# Calculated work function, density of states near the Fermi level and surface energy of films with (001) faces that contain germanium

The following table gives the work function, density of states near the Fermi level and surface energy for 11 films with (001) faces that contain germanium. Every entry is the result of a PBE calculation performed with GPAW.

```
crystal          crystal structure    film  work function (eV)  DOS within 0.2 eV of the Fermi level (states/eV per atom)  surface energy (J/m²)
Ge(001)                      Pm-3m  16.3 Å                4.21                                                      0.472                  0.370
MnFeGe2(001)                  P2_1   4.7 Å                4.48                                                      0.644                  1.099
NiPd2RuGe2(001)              P-4m2  19.5 Å                4.64                                                      0.914                  1.156
NiPd2IrGe2(001)              P-4m2  19.3 Å                4.68                                                      0.464                  1.165
PdGe(001)                     Pnma  12.7 Å                4.46                                                      0.488                  1.198
NiGe(001)                     Pnma  11.7 Å                4.40                                                      0.484                  1.393
NiRuSiGe(001)               P2_1/m  19.4 Å                4.51                                                      0.387                  1.474
CoNiSiGe(001)               P2_1/m  11.9 Å                4.43                                                      0.625                  1.633
Ta3SiGe5(001)                   C2  20.3 Å                4.43                                                      0.479                  1.681
Mo3Si4Ge2(001)                C2/m   6.2 Å                4.51                                                      0.665                  1.785
W2Si3Ge(001)                  Imma   8.0 Å                4.38                                                      0.469                  2.057
```

Of the crystals in the table, W2Si3Ge(001) has the highest surface energy, 2.057 J/m², and Ge(001) the lowest, 0.370 J/m². The surface energy gives little indication of the work function here. The two do not appear to be related in any clear way.